### Crystals of space group R3c: Poisson's ratio and lattice parameter c

The table lists the Poisson's ratio and lattice parameter c of 12 crystals of space group R3c, calculated with PBE in the unnamed plane-wave code.

```
crystal,Poisson's ratio,c (Å)
GaInS3,0.3853,17.332
TaAgS3,0.3774,17.212
RuBiO3,0.3361,12.748
NaNbO3,0.3195,13.918
ScInO3,0.3156,14.618
LuGaO3,0.2982,13.915
YGaO3,0.2899,13.681
LiNbO3,0.2728,14.015
ScAlO3,0.2674,13.337
AlInO3,0.2640,13.520
LiSbS3,0.2611,17.285
LiTaO3,0.2225,13.922
```

The Poisson's ratio ranges from 0.2225 for LiTaO3 to 0.3853 for GaInS3. We find no clear pattern between the lattice parameter c and the Poisson's ratio in these crystals.